For 19 point defects in crystals that contain aluminium, the outward shift of the neighbours and defect formation energy were calculated with r2SCAN using the unnamed plane-wave code. The results are given in the table below.

```
crystal,crystal structure,defect,mean outward shift of neighbours (Å),defect formation energy (eV)
AlGa5Ru6,Pmmm,"Al-on-Ga antisite (site 1 of 3), cell of 24 atoms",0.00,-0.80
Al7Si,P4/mmm,"Al-on-Si antisite, cell of 32 atoms",0.01,-0.63
Al3InSbAs2P,Amm2,"In-on-Al antisite (next to 2 As, 2 P and 2 Sb), cell of 32 atoms",0.14,0.64
SrAlGe,P-6m2,"Al-on-Ge antisite, cell of 24 atoms",0.00,0.74
Al3FeCo4,Im-3m,"Co-on-Al antisite, cell of 32 atoms",-0.04,0.92
Ti4Al2WC3,R3m,"Al-on-W antisite, cell of 40 atoms",-0.01,1.03
ScAl2GaP4,P4/mmm,"P vacancy (next to 4 Al, 1 Ga and 1 Sc), +3% biaxial strain in the (001) plane, cell of 31 atoms",0.18,1.07
Al5Co4Pt,P4/mmm,"Co-on-Al antisite (site 3 of 3), cell of 40 atoms",-0.02,1.34
Ti2AlC,P6_3/mmc,"Al-on-Ti antisite, cell of 32 atoms",0.03,1.86
Al4GaSb5,Imm2,"Sb-on-Ga antisite, cell of 50 atoms",0.28,1.97
NbAl10Mo,R-3,"Al-on-Mo antisite, cell of 48 atoms",0.05,2.49
ThAl2Au2,P4/nmm,"Au-on-Th antisite, cell of 30 atoms",0.01,3.95
Al2O3,R3m,"Al vacancy (5-fold site), cell of 34 atoms",0.06,4.05
ScAlN2,P4/mmm,"N vacancy (next to 2 Al and 4 Sc), cell of 31 atoms",0.06,4.17
AlGaPN,Pmm2,"Al vacancy, cell of 31 atoms",0.34,4.17
Al4Ga2P3N3,P3m1,"N vacancy (site 1 of 3), cell of 47 atoms",-0.02,4.28
Al2In2AsP3,Cm,"In vacancy (site 2 of 2), +0.5% biaxial strain in the (001) plane, cell of 47 atoms",-0.05,4.61
GaAlP2,I-42d,"Al vacancy, cell of 31 atoms",0.02,5.30
LaYAl2O6,R32,"Al vacancy, cell of 39 atoms",0.14,12.84
```

In this set of crystals, the outward shift of the neighbours varied without any apparent dependence on the defect formation energy.